## Films with (010) faces: work function, surface energy and density of states near the Fermi level

The following 9 films with (010) faces were calculated with LDA, using GPAW. For each crystal the table shows the work function, surface energy and density of states near the Fermi level.

```
crystal        crystal structure    film  work function (eV)  surface energy (J/m²)  DOS within 0.2 eV of the Fermi level (states/eV per atom)
InSb(010)                   Pmmn  17.5 Å               4.429                  0.481                                                       0.47
TiSi(010)                   Pnma   3.6 Å               4.479                  2.327                                                       0.91
WSiGe(010)                  Cmmm   4.0 Å               4.661                  2.190                                                       1.00
AlCoNiAs(010)             Pmc2_1   5.7 Å               4.717                  2.436                                                       0.68
TiVSi4(010)                 Amm2   3.4 Å               4.748                  2.377                                                       1.17
NiPdSiGe(010)             Pmn2_1  11.1 Å               4.996                  1.738                                                       0.45
Co3NiSi2(010)             P2_1/m   3.7 Å               5.176                  2.762                                                       1.53
Pt3Se4S2(010)                 Cm   7.4 Å               5.311                  1.351                                                       0.52
VWO4(010)                   Cmmm  10.1 Å               5.631                  1.259                                                       0.56
```

Looking at the work function column, the largest value is 5.631 eV for VWO4(010) and the smallest is 4.429 eV for InSb(010). Sorting the table by work function does not bring the density of states near the Fermi level into any recognizable order.